Computed density and volume per atom for crystals with the Heusler structure

For 10 crystals with the Heusler structure, the density and volume per atom were calculated with optB86b-vdW. The calculations were performed with VASP, and the results are collected in the table. Mean atomic masses were obtained from the chemical formulas rather than from the calculations.

\begin{tabular}{lrrr}
\hline
crystal & mean atomic mass (u) & density (g/cm³) & volume per atom (Å³) \\
\hline
Ba2AuSb & 148 & 7.232 & 34.06 \\
Sr2AuSb & 123 & 6.857 & 29.90 \\
Ca2AuSb & 100 & 6.425 & 25.77 \\
MnGaPd2 & 84 & 9.697 & 14.45 \\
LiAl2Rh & 41 & 4.998 & 13.61 \\
Al2RhOs & 87 & 10.696 & 13.47 \\
TaAlFe2 & 80 & 10.460 & 12.68 \\
Cr2GaCo & 58 & 7.818 & 12.35 \\
VNi2Si & 49 & 7.134 & 11.43 \\
MnNi2Si & 50 & 7.354 & 11.31 \\
\hline
\end{tabular}

- Of the crystals listed, Ba2AuSb has the largest volume per atom (34.06 Å³) and MnNi2Si the smallest volume per atom (11.31 Å³).
- The mean atomic masses and volumes per atom in the table are broadly correlated: crystals with a higher mean atomic mass mostly show a larger volume per atom.
- Counter to this tendency, the volume per atom of Cr2GaCo (12.35 Å³) is smaller than that of LiAl2Rh (13.61 Å³), even though the mean atomic mass of Cr2GaCo is higher (58 u vs 41 u).
- A monotonic increase of the volume per atom is found down the group in the series Ca2AuSb 25.77 Å³, Sr2AuSb 29.90 Å³, Ba2AuSb 34.06 Å³.